Below are density and formation energy for 8 crystals that contain lithium. The values come from PBE calculations run in Quantum ESPRESSO.

```
crystal	density (g/cm³)	formation energy (eV/atom)
LiHg (WC type)	8.354	-0.2623
LiY3Cd2Pd2 (R-3m)	6.147	-0.2980
NaLiNb2Se6 (R32)	4.829	-0.7049
LiTiPt2 (Heusler)	12.684	-0.8204
NaLiBi2O6 (Cmmm)	6.569	-1.0231
LiMnO2 (R3m)	4.027	-1.7239
LiTi2O4 (spinel)	3.683	-2.8689
Li2NbOF5 (P3_1)	3.564	-3.0433
```

LiHg has the highest formation energy in the table, −0.2623 eV/atom. Li2NbOF5 has the lowest, −3.0433 eV/atom. As a rule, where the density is higher, the formation energy is higher too. The tendency does not always hold. For LiTiPt2, the density is higher than for LiY3Cd2Pd2 (12.684 g/cm³ against 6.147 g/cm³), and still its formation energy is lower (−0.8204 eV/atom against −0.2980 eV/atom).